For 9 crystals of two elements I give here the Fermi velocity and density of states near the Fermi level. The values come from my own calculations with BLYP, run in Quantum ESPRESSO 7.5. The structures used here had been relaxed beforehand with PBE, not with the method of the calculations themselves.

```
crystal  structure  mean Fermi velocity (×10⁵ m/s)  DOS within 0.2 eV of the Fermi level (states/eV per atom)
SnP           I4mm                           12.88                                                        0.3
CdAs     rock salt                            8.50                                                        0.6
Cu2Pt    CdI2 type                            8.18                                                        0.4
TiN      rock salt                            6.78                                                        0.4
TiAl3       I4/mmm                            4.43                                                        0.5
TiAl       WC type                            2.79                                                        1.3
CrCo3         R-3m                            2.66                                                        1.4
CrNi3         R-3m                            2.40                                                        1.5
Ni2H          R-3m                            2.15                                                        1.1
```

The density of states near the Fermi level ranges from 0.3 states/eV per atom for SnP to 1.5 states/eV per atom for CrNi3. I see a general tendency for the Fermi velocity to be lower in crystals whose density of states near the Fermi level is higher. CdAs has a higher density of states near the Fermi level than TiN (0.6 states/eV per atom against 0.4 states/eV per atom), yet its Fermi velocity is higher: 8.50 ×10⁵ m/s against 6.78 ×10⁵ m/s. Another case that does not fit is CrCo3 compared with Ni2H. With 1.4 states/eV per atom against 1.1 states/eV per atom, CrCo3 has the higher density of states near the Fermi level, and still its Fermi velocity of 2.66 ×10⁵ m/s is higher than the 2.15 ×10⁵ m/s I obtain for Ni2H.